### Elastic constant C11, mean nearest-neighbour distance and elastic constant C44 of crystals that contain thallium

The table below lists elastic constant C11, mean nearest-neighbour distance and elastic constant C44 for 10 crystals that contain thallium, calculated with PBEsol in VASP.

| crystal | structure | C11 (GPa) | mean nearest-neighbour distance (Å) | C44 (GPa) |
|---|---|---|---|---|
| RbTlH2 | P4/mmm | 58.14 | 2.93 | 5.04 |
| TlGeI3 | cubic perovskite | 55.38 | 3.10 | 7.55 |
| InTlI2 | P4/mmm | 38.30 | 3.56 | 8.28 |
| TlSbO3 | R-3 | 138.98 | 2.12 | 11.03 |
| NaTl3 | Cu3Au type | 37.05 | 3.37 | 12.97 |
| LiTl | Fd-3m | 27.89 | 3.03 | 14.08 |
| TlNi2S2 | I4/mmm | 96.93 | 2.43 | 16.30 |
| KIn2TlC2 | P-6m2 | 128.70 | 2.55 | 18.52 |
| TlSiP | R3m | 108.36 | 2.44 | 29.48 |
| ZnTlF3 | cubic perovskite | 127.60 | 2.23 | 32.31 |

Among these crystals the mean nearest-neighbour distance is largest for InTlI2 (3.56 Å) and smallest for TlSbO3 (2.12 Å). The data indicate that a smaller mean nearest-neighbour distance is usually found alongside a higher elastic constant C11. One departure from this concerns InTlI2 and LiTl. Although the elastic constant C11 of InTlI2 is higher, at 38.30 GPa against 27.89 GPa, its mean nearest-neighbour distance is larger, at 3.56 Å against 3.03 Å.